Degree of spin polarisation near the Fermi level and net spin moment per atom computed for crystals of four elements

Below are the degree of spin polarisation near the Fermi level and net spin moment per atom of 14 crystals of four elements. The calculations used PBE as implemented in SIESTA. Structure relaxation was done separately, with PBEsol, before these runs.

| crystal | structure | degree of spin polarisation (%) | net moment per atom (μB) |
|---|---|---|---|
| La2AlNiO6 | P4/mmm | 0.9 | 0.021 |
| FeCoPdIr | Pmmm | 7.9 | 1.307 |
| Ti2Si3Sn2C3 | P3m1 | 10.1 | 0.058 |
| NbMnSi2Pb2 | C2/m | 24.8 | 0.556 |
| Ti2Sn2Pb3C3 | P3m1 | 26.5 | 0.260 |
| Li4In2CoAu | R3m | 29.2 | 0.083 |
| SrHfTi2O6 | R32 | 41.3 | 0.130 |
| LaCoAgSi2 | I-4m2 | 42.6 | 0.224 |
| MnFe5Co2Ni2 | P4/mmm | 42.8 | 1.923 |
| Co3NiSiPb | P3m1 | 50.0 | 0.451 |
| Fe2Ni4PdPt | Pmmm | 60.3 | 1.180 |
| FeCo2Ni4Au | Pmm2 | 68.5 | 1.059 |
| VSn2SbO6 | Pmm2 | 75.3 | 0.074 |
| Sr2CrWO6 | Fm-3m | 100.0 | 0.200 |

The degree of spin polarisation near the Fermi level ranges from 0.9 % for La2AlNiO6 to 100.0 % for Sr2CrWO6. Knowing the degree of spin polarisation near the Fermi level of a crystal in this table tells little about its net spin moment per atom. With a degree of spin polarisation near the Fermi level of 42.6 % for LaCoAgSi2 and 42.8 % for MnFe5Co2Ni2, the two are close, yet their net spin moments per atom differ: 0.224 μB against 1.923 μB.